### Calculated change in volume per atom, gap between filled and empty levels and maximum atomic spin moment of point defects in crystals that contain oxygen

Below are 16 point defects in crystals that contain oxygen. For each, the change in volume per atom, gap between filled and empty levels and maximum atomic spin moment were calculated. The calculations used r2SCAN in the unnamed plane-wave code.

| crystal | crystal structure | defect | change in volume (%) | gap between filled and empty levels (eV) | max. spin moment of an atom (μB) |
|---|---|---|---|---|---|
| La2MgGeO6 | R-3 | Al-doped, cell of 40 atoms | -0.2 | 0.000 | 0.1 |
| BaWO4 | I4_1/a | P-doped, cell of 24 atoms | 5.0 | 0.783 | 0.4 |
| GeNi2O4 | spinel | Al-doped, cell of 28 atoms | -0.3 | 0.000 | 1.6 |
| SrWO4 | I4_1/a | K-doped, cell of 24 atoms | 2.0 | 0.000 | 0.1 |
| NiO | R-3m | Si-doped, cell of 64 atoms | 1.5 | 0.736 | 1.6 |
| AuPO4 | C2/c | Sn-doped, cell of 36 atoms | -0.3 | 0.945 | 0.5 |
| Mg2ZnO3 | P-3m1 | 4.17% N | 0.3 | 0.514 | 0.5 |
| In2Si2O7 | C2/m | As-doped, cell of 44 atoms | 3.5 | 1.251 | 0.3 |
| Mg2SiO4 | Cmc2_1 | B-doped, cell of 42 atoms | 2.0 | 1.306 | 0.6 |
| TiO2 | I4_1/amd | Ag-doped, cell of 30 atoms | 2.0 | 0.609 | 0.4 |
| Li2O | Pnma | Ni-doped, cell of 48 atoms | 1.2 | 1.666 | 0.9 |
| CaZnC2O6 | R-3 | B-doped, cell of 40 atoms | 0.4 | 0.161 | 0.2 |
| BaBe3O4 | P-62c | N-doped, cell of 64 atoms | 0.4 | 0.000 | 0.5 |
| GaAgO2 | Pna2_1 | Cd-doped, cell of 32 atoms | 1.4 | 0.000 | 0.1 |
| TaInO4 | P2/c | Zn-doped, cell of 24 atoms | -1.5 | 0.000 | 0.1 |
| BiFeO3 | R3c | Cr-doped, cell of 40 atoms | -2.6 | 1.749 | 3.9 |

Sorting by the change in volume per atom does not sort the maximum atomic spin moment in any clear way. The change in volume per atom is largest for P-doped BaWO4 and smallest for Cr-doped BiFeO3. The values are 5.0 % and -2.6 %.